Summary of density, mean nearest-neighbour distance and formation energy across crystals that contain arsenic

You'll find 11 crystals that contain arsenic listed below together with their density, mean nearest-neighbour distance and formation energy, each calculated with LDA using GPAW.

| crystal | structure | density (g/cm³) | mean nearest-neighbour distance (Å) | formation energy (eV/atom) |
|---|---|---|---|---|
| Al3GaAs2P2 | Pm | 3.551 | 2.3749 | -0.482 |
| Al6As5N | P31m | 3.870 | 2.2072 | -0.577 |
| Ga2AsBr | Pmn2_1 | 4.523 | 2.4535 | -0.294 |
| Al2InAs3 | P3m1 | 4.556 | 2.4604 | -0.364 |
| SrAs2O6 | P-31m | 5.040 | 1.9120 | -2.086 |
| AlGa3In2As6 | Cm | 5.302 | 2.4602 | -0.289 |
| Al2In4B2Sb3As5 | C2 | 5.529 | 2.3447 | 0.011 |
| InAs | wurtzite | 5.793 | 2.6025 | -0.205 |
| MgBePb2As4 | I-4 | 6.201 | 2.3918 | -0.055 |
| Hg2AsCl | R3m | 7.494 | 2.5865 | -0.197 |
| WAs2 | I4/mmm | 10.694 | 2.6343 | 0.178 |

On the whole, crystals with a higher density also have a higher formation energy, though not without exceptions. The trend breaks down for SrAs2O6 and Al3GaAs2P2. Although SrAs2O6 has the higher density of the two (5.040 g/cm³ and 3.551 g/cm³), its formation energy is lower than that of Al3GaAs2P2 (-2.086 eV/atom and -0.482 eV/atom). The density is highest for WAs2, at 10.694 g/cm³, and lowest for Al3GaAs2P2, at 3.551 g/cm³. The mean density is 4.562 g/cm³ for the 5 crystals that contain aluminium and 6.624 g/cm³ for all the others.